Calculated maximum lasting d-shell moment and maximum instantaneous d-shell moment of crystals of two elements

Calculations with PBEsol+DMFT in w2dynamics provide the maximum lasting d-shell moment and maximum instantaneous d-shell moment of the 12 crystals of two elements shown in the table below. Prior to these calculations, all structures were relaxed with PBEsol. The calculations assume a paramagnet at 600 K. The mean atomic mass given in the table is not a result of the calculations but follows directly from the formula.

| crystal | structure | max. lasting moment of a d shell (μB) | mean atomic mass (u) | max. instantaneous moment of a d shell (μB) |
|---|---|---|---|---|
| Fe3Ge | Fm-3m | 2.35 | 60 | 2.61 |
| MnNi5 | Cmmm | 3.37 | 58 | 3.57 |
| FeNi3 | Cu3Au type | 2.51 | 58 | 2.74 |
| Zn6Mo | Fm-3m | 0.38 | 70 | 1.71 |
| FeGe | P6/mmm | 1.03 | 64 | 1.92 |
| MnB2 | P6/mmm | 1.55 | 26 | 2.32 |
| MnRu | CsCl type | 3.00 | 78 | 3.31 |
| MnFe | CsCl type | 1.96 | 55 | 2.68 |
| In4Ni | I4_1/a | 0.05 | 104 | 0.96 |
| MnB | I4_1/amd | 1.10 | 33 | 2.15 |
| Ni2Ir7 | P-31m | 0.15 | 163 | 1.07 |
| MnCu2 | Immm | 3.48 | 61 | 3.62 |

The maximum lasting d-shell moment and the maximum instantaneous d-shell moment rise together in most cases, though not in every pair of crystals. Fe3Ge departs from this trend. Its maximum lasting d-shell moment is larger than that of MnFe (2.35 μB against 1.96 μB), yet its maximum instantaneous d-shell moment is smaller (2.61 μB against 2.68 μB).